# Crystals of space group P4/mmm that contain oxygen and their degree of spin polarisation near the Fermi level and maximum atomic spin moment

The table below gives the degree of spin polarisation near the Fermi level and maximum atomic spin moment of 11 crystals of space group P4/mmm that contain oxygen. All values come from TPSS calculations carried out in VASP. All structures enter these calculations after a prior relaxation with PBE.

| crystal | degree of spin polarisation (%) | max. spin moment of an atom (μB) |
|---|---|---|
| Sr2TiCrO6 | 100.0 | 1.85 |
| TiCrPb2O6 | 100.0 | 1.97 |
| TiVPb2O6 | 96.1 | 0.97 |
| TiMnPb2O6 | 81.1 | 2.72 |
| La2VCrO6 | 72.0 | 2.64 |
| NbRuPb2O6 | 67.3 | 0.81 |
| La2AlRuO6 | 57.7 | 0.72 |
| Lu2VCrO6 | 46.4 | 2.58 |
| SrCaFe2O6 | 30.4 | 2.84 |
| TiRuPb2O6 | 13.6 | 0.97 |
| TiNbPb2O6 | 7.2 | 0.20 |

Knowing the degree of spin polarisation near the Fermi level of a crystal in this table tells little about its maximum atomic spin moment. The maximum atomic spin moment spans a range from 0.20 μB for TiNbPb2O6 to 2.84 μB for SrCaFe2O6.